Calculated values of band gap and volume per atom are given for 15 crystals of space group I-42m. The calculations used r2SCAN in VASP.

| crystal | band gap (eV) | volume per atom (Å³) |
|---|---|---|
| KLaZr2O6 | 4.22 | 13.9 |
| Li2GePbS4 | 2.64 | 20.9 |
| Li2MgGeSe4 | 2.17 | 24.0 |
| Zn2GaAgS4 | 2.03 | 20.5 |
| SrTiAl2O6 | 1.69 | 9.9 |
| Rb2KVO8 | 1.52 | 15.3 |
| B4AsP3 | 1.39 | 12.1 |
| Ag3AsS4 | 0.78 | 22.7 |
| Zn2InCuSe4 | 0.71 | 23.7 |
| NiSi3P4 | 0.45 | 17.3 |
| NbCu3Se4 | 0.33 | 21.8 |
| CdAg2SnSe4 | 0.15 | 28.0 |
| Cu2HgPbS4 | 0.00 | 22.2 |
| KLaRu2O6 | 0.00 | 12.1 |
| AlCo4Si3Ge4 | 0.00 | 13.7 |

Of the entries, 3 contain copper. Their mean band gap is 0.35 eV, compared with 1.42 eV for the others. Sorting by band gap does not bring the volume per atom into any clear order.